**Calculated maximum gap near the Fermi level, outward shift of the neighbours and defect formation energy for lead vacancies**

We look at 12 lead vacancies. Their maximum gap near the Fermi level, outward shift of the neighbours and defect formation energy were calculated with PBEsol. The code was VASP.

```
crystal      crystal structure                                                defect  max. gap near the Fermi level (eV)  mean outward shift of neighbours (Å)  defect formation energy (eV)
MgPb3Te2Se2               R-3m           Pb vacancy (next to 6 Te), cell of 31 atoms                                0.50                                −0.107                           1.8
Pb2TeSe                   P4mm  Pb vacancy (next to 2 Se and 4 Te), cell of 31 atoms                                0.36                                −0.007                           2.1
PbS2                    I4/mcm                          Pb vacancy, cell of 23 atoms                                0.36                                 0.025                           0.7
SnPb4TeS4                   Cm            Pb vacancy (site 1 of 4), cell of 29 atoms                                0.42                                 0.054                           1.6
MgPb3S4                   R-3m            Pb vacancy (site 1 of 2), cell of 31 atoms                                0.36                                 0.069                           2.3
SnPb4Te3Se2                R3m            Pb vacancy (site 2 of 4), cell of 29 atoms                                0.63                                 0.107                           1.8
PbTiO3                    P4mm                          Pb vacancy, cell of 29 atoms                                0.96                                 0.200                           4.1
Ti2SnPb3O9                  Pm            Pb vacancy (site 2 of 3), cell of 29 atoms                                1.40                                 0.214                           4.0
MoPbO4                  I4_1/a                          Pb vacancy, cell of 23 atoms                                1.76                                 0.230                           5.2
ScNbPb2O6                 Amm2                          Pb vacancy, cell of 29 atoms                                1.76                                 0.239                           4.1
PbHBrO                    Pnma                          Pb vacancy, cell of 31 atoms                                2.80                                 0.267                           4.4
HfTiPb2O6                 Amm2                          Pb vacancy, cell of 29 atoms                                2.65                                 0.284                           4.5
```

The defect formation energy ranges from 0.7 eV for the Pb vacancy in PbS2 to 5.2 eV for the Pb vacancy in MoPbO4. Compare outward shift of the neighbours and defect formation energy. In most cases, the crystal with the larger outward shift of the neighbours also has the higher defect formation energy. Compare the Pb vacancy in PbS2 with the Pb vacancy in MgPb3Te2Se2. The Pb vacancy in PbS2 has the larger outward shift of the neighbours: 0.025 Å against −0.107 Å. Its defect formation energy is lower, though: 0.7 eV against 1.8 eV. For the 6 crystals that contain oxygen, the mean defect formation energy comes to 4.4 eV. For all other crystals, it comes to 1.7 eV. Two conventions apply. The defects are neutral, and atoms are exchanged with the pure elements.